**Crystals of space group P4/mmm and their maximum zone-centre phonon frequency without LO shift, effective electron mass and volume per atom**

Unnamed-code calculations with PBEsol supplied the maximum zone-centre phonon frequency without LO shift, effective electron mass and volume per atom of the 11 crystals of space group P4/mmm tabulated below. Being fixed by the formula, the mean atomic mass is listed for reference and was not calculated.

\begin{tabular}{lrrrr}
\hline
crystal & mean atomic mass (u) & max. phonon at Γ, no LO shift (cm⁻¹) & electron mass (mₑ) & volume per atom (Å³) \\
\hline
BaZrAl2O6 & 37.85 & 848.4 & 0.59 & 10.4 \\
SrZrAl2O6 & 32.88 & 830.3 & 0.59 & 10.0 \\
CaZrAl2O6 & 28.13 & 826.3 & 0.59 & 9.7 \\
SrCaZr2O6 & 40.61 & 801.8 & 0.49 & 13.9 \\
BaCaTi2O6 & 36.91 & 771.5 & 0.55 & 11.9 \\
ZrSnPb2O6 & 72.03 & 749.5 & 0.28 & 13.9 \\
Ba2ZrHfO6 & 64.04 & 728.8 & 0.48 & 14.5 \\
Ba2ZrGeO6 & 53.45 & 702.7 & 0.31 & 13.3 \\
Ca3ZnO4 & 31.20 & 603.1 & 0.39 & 12.6 \\
LaBi2ClO4 & 82.04 & 505.4 & 0.27 & 17.4 \\
RbPbI2Br & 125.27 & 102.7 & 0.15 & 45.8 \\
\hline
\end{tabular}

Split by whether they contain aluminium, the crystals give mean effective electron masses of 0.59 mₑ for the 3 that do and 0.36 mₑ for the others. Crystals with a larger effective electron mass tend to have a higher maximum zone-centre phonon frequency without LO shift as well. Against the trend, Ca3ZnO4 combines a larger effective electron mass than ZrSnPb2O6 (0.39 mₑ versus 0.28 mₑ) with a lower maximum zone-centre phonon frequency without LO shift (603.1 cm⁻¹ versus 749.5 cm⁻¹).